**Band gap and electron affinity for single layers: calculated values**

For 14 single layers, the band gap and electron affinity were calculated with HSE06@PBE, using GPAW, and are collected in the following table. Before these calculations, the structures were relaxed with PBE+D3(BJ).

| crystal | band gap (eV) | electron affinity (eV) |
|---|---|---|
| MgBr2 | 6.0 | 2.095 |
| MgH2O2 | 5.0 | 0.994 |
| MgZnBr4 | 4.7 | 3.258 |
| MgZnH4O4 | 4.4 | 1.153 |
| Mg4H2O5 | 4.2 | 0.826 |
| Pd3P2S8 | 3.0 | 4.380 |
| SbAsI6 | 2.7 | 3.693 |
| ZnGeBr6 | 2.5 | 5.273 |
| WMo3S8 | 2.4 | 3.641 |
| NbSeSBr2 | 2.3 | 3.233 |
| WMo2Se2S4 | 2.3 | 3.453 |
| Hf4Se5S3 | 1.5 | 4.663 |
| Bi5SbTe9 | 1.4 | 4.086 |
| ZrHfSe3S | 1.4 | 4.729 |

The band gap and the electron affinity broadly run in opposite directions: the crystals with a larger band gap mostly have a smaller electron affinity. An exception is seen with Pd3P2S8 and NbSeSBr2: Pd3P2S8 has the larger band gap (3.0 eV against 2.3 eV), yet its electron affinity (4.380 eV) is larger than that of NbSeSBr2 (3.233 eV). The electron affinity is largest for ZnGeBr6 (5.273 eV) and smallest for Mg4H2O5 (0.826 eV). A mean electron affinity of 0.991 eV is found for the 3 crystals that contain hydrogen, compared with 3.864 eV for the rest.